The table below gives distance to the site's neighbours and change in volume per atom for 8 point defects in crystals that contain carbon, all calculated with PET-OMAD-S using UPET.

```
crystal     crystal structure                      defect  mean distance to neighbours (Å)  change in volume (%)
Si9C                    I-4m2  Mg-doped, cell of 50 atoms                             2.46                  0.34
Si2GeC                  P-4m2  As-doped, cell of 32 atoms                             2.34                  0.22
Si3Ge2SnC2                R3m  Bi-doped, cell of 32 atoms                             2.31                  1.58
HfTa4C5                  R-3m  Nb-doped, cell of 40 atoms                             2.26                 -0.47
SiC                       R3m                    3.12% Ge                             2.17                  2.51
TiNbAlC                 P-6m2                       25% N                             2.12                 -0.90
TaSiC2                    R3m  Ga-doped, cell of 64 atoms                             2.07                  0.59
Si6SnC7                   R3m                     4.76% N                             1.94                 -0.29
```

Change in volume per atom ranges from -0.90 % for TiNbAlC with 25% N up to 2.51 % for SiC with 3.12% Ge. I looked for a link between change in volume per atom and distance to the site's neighbours here and did not find a clear one.